Basal-plane product of resistivity and mean free path, minimum optical phonon frequency and basal-plane phonon-limited resistivity at 300 K of crystals of space group P4/mmm

The basal-plane product of resistivity and mean free path, minimum optical phonon frequency and basal-plane phonon-limited resistivity at 300 K of 7 crystals of space group P4/mmm were calculated with PBEsol in the unnamed code, and the results are collected in the following table.

| crystal | basal-plane product of resistivity and mean free path (×10⁻¹⁶ Ω m²) | min. optical phonon at Γ (cm⁻¹) | basal-plane phonon-limited resistivity at 300 K (μΩ cm) |
|---|---|---|---|
| NbMo5 | 6.92 | 106 | 5 |
| AuPd | 8.15 | 129 | 3 |
| Al3Ni2Ag | 8.73 | 80 | 7 |
| AgAu | 9.24 | 101 | 2 |
| HfVB2 | 9.34 | 186 | 9 |
| Co2RuMo | 10.22 | 148 | 15 |
| Ta3In | 14.80 | 110 | 22 |

Basal-plane product of resistivity and mean free path and basal-plane phonon-limited resistivity at 300 K are positively correlated in this set: crystals whose basal-plane product of resistivity and mean free path is larger mostly have a higher basal-plane phonon-limited resistivity at 300 K. One exception concerns AgAu and NbMo5. The basal-plane product of resistivity and mean free path is larger for AgAu (9.24 ×10⁻¹⁶ Ω m²) than for NbMo5 (6.92 ×10⁻¹⁶ Ω m²), whereas the basal-plane phonon-limited resistivity at 300 K is lower for AgAu (2 μΩ cm) than for NbMo5 (5 μΩ cm).